Calculated Debye temperature, volume per atom and bulk modulus for crystals of space group Imm2 that contain phosphorus

The Debye temperature, volume per atom and bulk modulus of 10 crystals of space group Imm2 that contain phosphorus were calculated with PET-OMat-S, using UPET 0.3.1, and are collected in the table.

| crystal | elastic Debye temperature (K) | volume per atom (Å³) | bulk modulus (GPa) |
|---|---|---|---|
| In7As2P3N2 | 280 | 23.9 | 65.2 |
| AlGa2In2P5 | 366 | 23.0 | 69.7 |
| Al3As2P | 420 | 22.6 | 71.8 |
| Ga7As2P3N2 | 410 | 18.7 | 83.6 |
| Al7As2P3N2 | 521 | 17.9 | 93.6 |
| Al3P2N | 606 | 16.8 | 100.7 |
| Nb3AsP2 | 491 | 16.7 | 173.8 |
| NbVAsP | 487 | 15.8 | 156.1 |
| B3SbAsP | 617 | 14.6 | 122.1 |
| B7As2P3N2 | 835 | 10.6 | 170.1 |

Crystals with a larger volume per atom tend to have a lower Debye temperature. Comparing Al7As2P3N2 with NbVAsP gives a counterexample. The volume per atom of Al7As2P3N2 (17.9 Å³) exceeds that of NbVAsP (15.8 Å³), while the Debye temperature of Al7As2P3N2 (521 K) is higher than that of NbVAsP (487 K). The Debye temperature of B7As2P3N2, 835 K, is the highest Debye temperature in the set. At the other end lies In7As2P3N2, with 280 K.